Results for crystals of two elements: band gap and shortest interatomic distance

For 8 crystals of two elements we compute the band gap and shortest interatomic distance with r2SCAN in the unnamed plane-wave code. The table gives the values.

```
crystal	structure	band gap (eV)	shortest distance (Å)
Ni2Ge	P6_3/mmc	0.0	2.298
YbSi2	fluorite	0.0	2.785
Ti3Al	P6_3/mmc	0.0	2.813
YSi	rock salt	0.0	2.917
InSb	wurtzite	0.1	2.837
GeTe	R3m	0.6	2.815
YP	zinc blende	1.9	2.723
ZnS	zinc blende	2.7	2.334
```

Comparing the shortest interatomic distance with the band gap, we see no consistent pattern.